### Crystals of space group Amm2: density and transverse speed of sound

Here we consider 14 crystals of space group Amm2 and report their density and transverse speed of sound, which were calculated at the PET-OMat-S level with UPET 0.3.1.

```
crystal      density (g/cm³)  transverse speed of sound (km/s)
TaNb4W2Mo3             11.78                              2.41
Hf3WSi8                 8.24                              2.89
VWB2                   10.87                              4.38
Pd2Pt4Ge3              14.14                              1.52
TaNb5As6                8.51                              3.32
Sc2ZrHf5N2              9.81                              2.54
ZrNbAg2                 8.81                              2.01
Zr2VW3Si3               9.98                              3.12
ZrTiVSi3                4.86                              3.69
Ni2CuAu3Sn2            12.18                              1.46
In7Au4Bi                9.71                              1.19
AlB3P4                  2.71                              5.73
TaW2CN2                15.27                              3.61
Ge3Pb4C                 7.39                              1.45
```

Knowing the transverse speed of sound of a crystal in this set says little about its density. In terms of transverse speed of sound, the table spans from In7Au4Bi, at 1.19 km/s, up to AlB3P4, at 5.73 km/s. The mean transverse speed of sound is 3.73 km/s among the 3 crystals that contain vanadium and 2.56 km/s among the remaining ones.